We calculated the elastic constant C12, longitudinal speed of sound and Poisson's ratio of 16 crystals that contain selenium with r2SCAN+rVV10, using the unnamed code. The results are summarized in the table.

| crystal | structure | C12 (GPa) | longitudinal speed of sound (km/s) | Poisson's ratio |
|---|---|---|---|---|
| NaAgSe | P4/nmm | 20.9 | 3.577 | 0.30 |
| Ge2SeS | R-3m | 27.4 | 5.156 | 0.19 |
| GaCuSe2 | P-4m2 | 36.4 | 4.533 | 0.31 |
| ZnHgSeS | P3m1 | 51.3 | 3.711 | 0.36 |
| Zn2TeSe | P3m1 | 43.5 | 4.105 | 0.30 |
| TaCu3Se4 | P-43m | 18.9 | 3.429 | 0.24 |
| InCuSe2 | I-42d | 55.7 | 4.064 | 0.34 |
| HgSe | zinc blende | 49.2 | 2.962 | 0.39 |
| WPbSe4 | I4_1/a | 36.0 | 2.602 | 0.40 |
| Pb3TeSeS | P3m1 | 27.5 | 3.383 | 0.26 |
| CaPd5Se | P4/mmm | 116.6 | 4.466 | 0.35 |
| CdSn2Se2S | P3m1 | 44.8 | 3.926 | 0.32 |
| GeSn2Se2S | P3m1 | 24.8 | 3.503 | 0.25 |
| InAgSe2 | I-42d | 49.6 | 3.510 | 0.40 |
| Sn3TeSeS | P3m1 | 25.0 | 3.236 | 0.30 |
| Cd2TeSe | P3m1 | 40.3 | 3.378 | 0.37 |

The highest elastic constant C12 in the table belongs to CaPd5Se, at 116.6 GPa, and the lowest to TaCu3Se4, at 18.9 GPa. In most cases, a crystal whose elastic constant C12 is higher also has a higher Poisson's ratio. One exception is InCuSe2. Its elastic constant C12 of 55.7 GPa is higher than the 36.0 GPa of WPbSe4, but its Poisson's ratio, 0.34, is lower than that of WPbSe4, 0.40. The same kind of exception appears for Ge2SeS and NaAgSe. Of the two, Ge2SeS has the higher elastic constant C12, 27.4 GPa against 20.9 GPa, but its Poisson's ratio is lower: 0.19 against 0.30 for NaAgSe. A similar elastic constant C12 does not mean a similar Poisson's ratio. For GaCuSe2 and WPbSe4, the elastic constant C12 is 36.4 GPa and 36.0 GPa, while the Poisson's ratio is 0.31 and 0.40.